Here we gather the calculated estimated Vickers hardness and minimum direct gap of 10 crystals of space group P3m1. Every value was obtained with LDA using CP2K.

```
crystal,estimated Vickers hardness (GPa),minimum direct gap (eV)
GeC,25.63,3.494
Al4As3P,6.48,1.804
B3SbAsP,18.46,1.712
Al2InAsP2,6.08,1.088
AlGa2As3,6.77,0.758
Al4SbAs3,5.77,0.680
Al2GaSb3,4.98,0.606
AlGa2Sb3,5.09,0.361
AlGaSbP,5.47,0.269
AlIn2As3,4.84,0.180
```

On the whole, the minimum direct gap and the estimated Vickers hardness rise together: where the minimum direct gap is larger, the estimated Vickers hardness is mostly higher too, with some exceptions. Compare Al2GaSb3 with AlGaSbP: Al2GaSb3 has the larger minimum direct gap, 0.606 eV against 0.269 eV, while its estimated Vickers hardness of 4.98 GPa is lower than the 5.47 GPa of AlGaSbP. The two ends of the table in minimum direct gap are GeC, with 3.494 eV, and AlIn2As3, with 0.180 eV, the former having the largest minimum direct gap and the latter the smallest minimum direct gap. Among the crystals in the table, 4 contain gallium. Their mean minimum direct gap is 0.498 eV, whereas the mean for the others is 1.493 eV.